# Calculated electron affinity and ionisation energy for films that contain sulfur

Calculations with LDA in VASP gave electron affinity and ionisation energy for 11 films that contain sulfur, as tabulated below. The calculations used structures previously relaxed with r2SCAN.

| crystal | crystal structure | film | electron affinity (eV) | ionisation energy (eV) |
|---|---|---|---|---|
| Lu2S3(0001) | R-3c | 12.0 Å | 5.11 | 7.27 |
| CdS(10-10) | wurtzite | 3.6 Å | 4.16 | 6.03 |
| Ag2S3(100) | Fdd2 | 12.0 Å | 4.69 | 5.64 |
| Hg2TeS(11-20) | R3m | 6.6 Å | 4.76 | 5.44 |
| InCdSbS(11-20) | R3m | 8.8 Å | 4.26 | 5.33 |
| SrS(001) | rock salt | 17.9 Å | 2.51 | 4.78 |
| Pb3Se2S(001) | Immm | 19.2 Å | 4.58 | 4.73 |
| Pb2TeS(11-20) | R-3m | 10.9 Å | 4.56 | 4.70 |
| ZrS2(100) | Pca2_1 | 6.4 Å | 3.51 | 4.66 |
| KBiS2(11-20) | R-3m | 12.3 Å | 2.89 | 4.66 |
| Ba2Li2CS(11-20) | P-6m2 | 8.3 Å | 2.27 | 2.42 |

At the top of the electron affinity range is Lu2S3(0001) with 5.11 eV. At the bottom is Ba2Li2CS(11-20) with 2.27 eV. Ionisation energy generally follows electron affinity: crystals whose electron affinity is larger mostly have a higher ionisation energy. An exception: Pb3Se2S(001) has an electron affinity of 4.58 eV against 4.16 eV for CdS(10-10), so the larger value, but an ionisation energy of 4.73 eV against 6.03 eV, which is lower.